Outward shift of the neighbours and defect formation energy for point defects in crystals that contain strontium

Here we look at 7 point defects in crystals that contain strontium. For each one, the table gives the outward shift of the neighbours and defect formation energy, calculated with PET-OMAD-S using UPET.

| crystal | crystal structure | defect | mean outward shift of neighbours (Å) | defect formation energy (eV) |
|---|---|---|---|---|
| SrCaZr2Al8 | R3m | Al-on-Zr antisite (next to 12 Al, 1 Sr and 3 Zr), cell of 36 atoms | 0.01 | 1.9 |
| BaSrPd4As4 | C2/m | As vacancy (site 1 of 2), cell of 29 atoms | 0.37 | 1.7 |
| SrAl2Si2 | P-3m1 | Sr-on-Al antisite, cell of 45 atoms | 0.25 | 1.7 |
| SrCu2As2 | I4/mmm | As-on-Cu antisite, cell of 25 atoms | 0.16 | 1.6 |
| BaSrPt2Sb6 | Amm2 | Pt vacancy (site 2 of 2), cell of 29 atoms | -0.04 | 0.9 |
| SrPd2 | cubic Laves | Pd vacancy, cell of 23 atoms | 0.02 | 0.8 |
| SrZn2Sb2 | P-3m1 | Sr-on-Zn antisite, cell of 30 atoms | 0.28 | -0.2 |

Knowing the outward shift of the neighbours of a crystal here does not tell you much about its defect formation energy. The outward shift of the neighbours runs from -0.04 Å for the Pt vacancy in BaSrPt2Sb6 up to 0.37 Å for the As vacancy in BaSrPd4As4. A quick note on the defects: they are neutral, and the energies refer to atoms exchanged with the pure elements.